# Films that contain arsenic and their calculated electron affinity and band gap

This table holds calculated values of the electron affinity and band gap for 12 films that contain arsenic, obtained with HSEsol in VASP. We use crystal structures that were relaxed beforehand with PBEsol.

```json
[
  {"crystal": "Al5As2P3(11-20)", "crystal structure": "R3m", "film": "3.9 Å", "electron affinity (eV)": 3.6, "band gap (eV)": 2.789},
  {"crystal": "Al4SbAs2P(11-20)", "crystal structure": "R3m", "film": "4.1 Å", "electron affinity (eV)": 3.6, "band gap (eV)": 2.510},
  {"crystal": "Ga2AsP(11-20)", "crystal structure": "R3m", "film": "3.9 Å", "electron affinity (eV)": 3.5, "band gap (eV)": 2.354},
  {"crystal": "GaAlAs2(11-20)", "crystal structure": "P3m1", "film": "10.0 Å", "electron affinity (eV)": 3.8, "band gap (eV)": 1.936},
  {"crystal": "Sr2Zn2AsPF2(100)", "crystal structure": "–", "film": "8 Å, P at the surface", "electron affinity (eV)": 2.2, "band gap (eV)": 1.811},
  {"crystal": "AlGaInAs3(11-20)", "crystal structure": "P3m1", "film": "8.2 Å", "electron affinity (eV)": 3.9, "band gap (eV)": 1.681},
  {"crystal": "GaInAs2(11-20)", "crystal structure": "R3m", "film": "8.3 Å", "electron affinity (eV)": 3.7, "band gap (eV)": 1.662},
  {"crystal": "InAs(110)", "crystal structure": "–", "film": "9 Å, As at the surface", "electron affinity (eV)": 3.9, "band gap (eV)": 1.481},
  {"crystal": "AlBSbAs(11-20)", "crystal structure": "R3m", "film": "7.7 Å", "electron affinity (eV)": 4.2, "band gap (eV)": 1.197},
  {"crystal": "SrCd2As2(0001)", "crystal structure": "P-3m1", "film": "22.0 Å", "electron affinity (eV)": 3.6, "band gap (eV)": 0.956},
  {"crystal": "AlIn2Sb2As(11-20)", "crystal structure": "P3m1", "film": "6.6 Å", "electron affinity (eV)": 4.6, "band gap (eV)": 0.734},
  {"crystal": "Ga2In2AsPN2(11-20)", "crystal structure": "–", "film": "7 Å, P at the surface", "electron affinity (eV)": 4.6, "band gap (eV)": 0.375}
]
```

The band gap is largest for Al5As2P3(11-20), at 2.789 eV, and smallest for Ga2In2AsPN2(11-20), at 0.375 eV. The table shows a general tendency for the electron affinity to decrease as the band gap increases, although not in every case. The tendency does not hold for AlGaInAs3(11-20) and SrCd2As2(0001). With 1.681 eV against 0.956 eV, AlGaInAs3(11-20) has the larger band gap, yet its electron affinity is larger: 3.9 eV against 3.6 eV. Likewise, Al5As2P3(11-20) has a larger band gap than Sr2Zn2AsPF2(100) (2.789 eV versus 1.811 eV) and still has an electron affinity that is larger, with 3.6 eV against 2.2 eV.